# Calculated outward shift of the neighbours and maximum shift of a host atom of point defects in crystals that contain gallium

This table contains 7 point defects in crystals that contain gallium. Their outward shift of the neighbours and maximum shift of a host atom were computed with GFN1-xTB in tblite.

| crystal | crystal structure | defect | mean outward shift of neighbours (Å) | max. shift of a host atom (Å) |
|---|---|---|---|---|
| Ga5InAs4P2 | Pm | As vacancy (site 1 of 4), cell of 23 atoms | -0.283 | 0.810 |
| Al2Ga2SbAs3 | R3m | Ga vacancy (next to 4 As), cell of 31 atoms | -0.161 | 0.176 |
| Ga2In3As2P3 | R3m | As vacancy (next to 1 Ga and 3 In), cell of 29 atoms | -0.395 | 0.558 |
| AlGa4As5 | R3m | Al-on-Ga antisite (site 3 of 4), cell of 40 atoms | -0.063 | 0.073 |
| GaIn2P3 | P3m1 | In vacancy (site 2 of 2), cell of 23 atoms | -0.123 | 0.144 |
| Ga3InO6 | Cm | O vacancy (site 2 of 6), cell of 29 atoms | -0.062 | 0.303 |
| AlGa3As2P2 | R3m | P-on-Ga antisite (next to 3 As and 1 P), cell of 32 atoms | 0.057 | 0.104 |

In most cases, the outward shift of the neighbours is smaller where the maximum shift of a host atom is larger. One departure is seen for the O vacancy in Ga3InO6, whose maximum shift of a host atom of 0.303 Å is larger than the 0.144 Å of the In vacancy in GaIn2P3, while its outward shift of the neighbours of -0.062 Å is larger than the -0.123 Å of the In vacancy in GaIn2P3. Values of maximum shift of a host atom extend from 0.073 Å, calculated for the Al-on-Ga antisite in AlGa4As5, up to 0.810 Å, calculated for the As vacancy in Ga5InAs4P2.